**The band gap, surface energy and electron affinity of films that contain gallium**

Each of the 11 films that contain gallium in this table comes with its band gap, surface energy and electron affinity, as calculated with PBE in CP2K.

```
crystal            crystal structure    film  band gap (eV)  surface energy (J/m²)  electron affinity (eV)
LiGaTe2(110)                   I-42d   6.8 Å           1.78                   0.32                     3.4
Al5GaN6(10-10)                  P31m   4.7 Å           1.91                   2.30                     3.5
GaAlN2(100)                   Pmn2_1   6.3 Å           2.24                   1.91                     3.6
LiGaSe2(11-20)                   R3m   4.1 Å           2.58                   0.17                     3.7
Ga5BiSb4(11-20)                  R3m   4.4 Å           0.87                   0.31                     3.9
GaIn2As2P(100)                 I-4m2   8.4 Å           0.90                   0.51                     4.1
GaAlP2(11-20)                    R3m   7.8 Å           1.37                   0.82                     4.3
GaIn2N3(100)                   I-4m2   3.4 Å           0.94                   0.83                     4.3
GaCuO2(11-20)               P6_3/mmc   7.6 Å           0.41                   0.91                     4.3
AlGa2In3N6(10-10)               P31m  15.2 Å           0.71                   1.11                     4.6
Ga2S3(11-20)                    R-3c   9.3 Å           0.65                   0.32                     5.5
```

Crystals with a larger electron affinity tend to have a smaller band gap, though not in every case. Not every crystal fits. LiGaSe2(11-20) has an electron affinity of 3.7 eV and LiGaTe2(110) one of 3.4 eV, so the electron affinity of LiGaSe2(11-20) is larger. Yet the band gap of LiGaSe2(11-20) is larger: 2.58 eV against 1.78 eV.